For 12 crystals with the cubic perovskite structure, the shear modulus and lattice parameter a listed here were obtained from calculations with CHGNet 0.3.0, carried out in the chgnet package.

| crystal | shear modulus (GPa) | a (Å) |
|---|---|---|
| CsGeI3 | 4.06 | 6.02 |
| CsGeBr3 | 6.01 | 5.60 |
| CsSnF3 | 11.12 | 4.77 |
| CsMnF3 | 21.88 | 4.38 |
| PbZrO3 | 41.22 | 4.21 |
| BaSnO3 | 53.75 | 4.19 |
| HfPbO3 | 59.95 | 4.15 |
| BaNbO3 | 49.30 | 4.15 |
| SrSnO3 | 68.88 | 4.11 |
| CaSnO3 | 70.51 | 4.07 |
| BaRuO3 | 55.91 | 4.06 |
| MgSnO3 | 51.48 | 4.03 |

The highest shear modulus in the table belongs to CaSnO3 (70.51 GPa). The lowest is that of CsGeI3 (4.06 GPa). The shear modulus generally decreases as the lattice parameter a increases. Where the lattice parameter a is larger, the shear modulus is for the most part lower. Compare HfPbO3 and MgSnO3: the lattice parameter a is larger for HfPbO3 (4.15 Å against 4.03 Å), whereas the shear modulus of HfPbO3 is higher (59.95 GPa against 51.48 GPa). This does not follow the tendency. An additional case of this kind is given by SrSnO3 and BaRuO3, for which the larger lattice parameter a belongs to SrSnO3 (4.11 Å, compared with 4.06 Å for BaRuO3), whereas the shear modulus of SrSnO3 is higher (68.88 GPa, compared with 55.91 GPa). As one element moves down its group, the shear modulus varies without a consistent direction: MgSnO3 51.48 GPa, CaSnO3 70.51 GPa, SrSnO3 68.88 GPa, BaSnO3 53.75 GPa. The mean shear modulus is 56.38 GPa for the 8 crystals that contain oxygen, as against 10.77 GPa for the rest of the table.